We calculate the effective electron mass and band gap of 13 crystals of two elements. We use LAK and run the calculations in VASP. The table below shows the results. The geometries are those relaxed with PBEsol, not with the method used for the values. The formula fixes the mean atomic mass. The calculations do not produce it.

```
crystal,structure,mean atomic mass (u),electron mass (mₑ),band gap (eV)
WSe3,P4/ncc,105.19,0.40,0.67
Si5Sn,I-4m2,43.19,0.30,0.77
SiGe3,P-4m2,61.49,0.13,0.93
SiGe,R-3m,50.36,0.28,0.96
Si7Ge,R3m,33.65,0.28,1.11
Si9Ge,Cm,32.54,0.28,1.13
ZnP4,P4_12_12,37.86,0.60,1.19
SiC,P6_3mc,20.05,0.43,2.79
TiO2,Pbca,26.62,1.60,2.94
In5Cl9,R-3c,63.80,0.59,3.29
HfO2,Pca2_1,70.16,2.07,5.11
Si3N4,P6_3/m,20.04,0.50,5.41
Li2O,antifluorite,9.96,0.52,5.98
```

- The effective electron mass ranges from 0.13 mₑ for SiGe3 to 2.07 mₑ for HfO2.
- The table shows a trend. The effective electron mass is usually larger in crystals whose band gap is larger.
- An exception is SiGe against WSe3: SiGe has the larger band gap of the two (0.96 eV against 0.67 eV), yet its effective electron mass of 0.28 mₑ is smaller than that of WSe3 (0.40 mₑ).
- The 3 crystals that contain oxygen have a mean effective electron mass of 1.40 mₑ. The others have a mean of 0.38 mₑ.